**Comparing films with (001) faces by surface energy and mean nearest-neighbour distance**

The table below lists the surface energy and mean nearest-neighbour distance of 10 films with (001) faces, all calculated with PET-OMat-S in UPET.

\begin{tabular}{lrrrr}
\hline
crystal & crystal structure & film & surface energy (J/m²) & mean nearest-neighbour distance (Å) \\
\hline
LaP(001) & rock salt & 12.1 Å & 0.6 & 2.9463 \\
Hf2Ta3(001) & C2/m & 8.7 Å & 1.9 & 2.7585 \\
TiSi2(001) & Fddd & 10.7 Å & 1.7 & 2.5187 \\
Al2Co(001) & I4/mmm & 12.4 Å & 1.3 & 2.5067 \\
Co(001) & fcc & 13.9 Å & 2.6 & 2.4682 \\
Si(001) & I4\_1/amd & 4.0 Å & 0.8 & 2.4208 \\
Co3Se4(001) & C2/m & 5.3 Å & 0.7 & 2.2323 \\
TiNbN2(001) & I4\_1/amd & 8.6 Å & 0.9 & 2.1109 \\
VC(001) & rock salt & 16.5 Å & 1.0 & 2.0335 \\
Nb4O5(001) & P4\_2/nmc & 4.8 Å & 1.7 & 2.0296 \\
\hline
\end{tabular}

Of all the crystals here, LaP(001) has the largest mean nearest-neighbour distance (2.9463 Å) and Nb4O5(001) the smallest (2.0296 Å). There is no clear trend linking surface energy and mean nearest-neighbour distance among these crystals.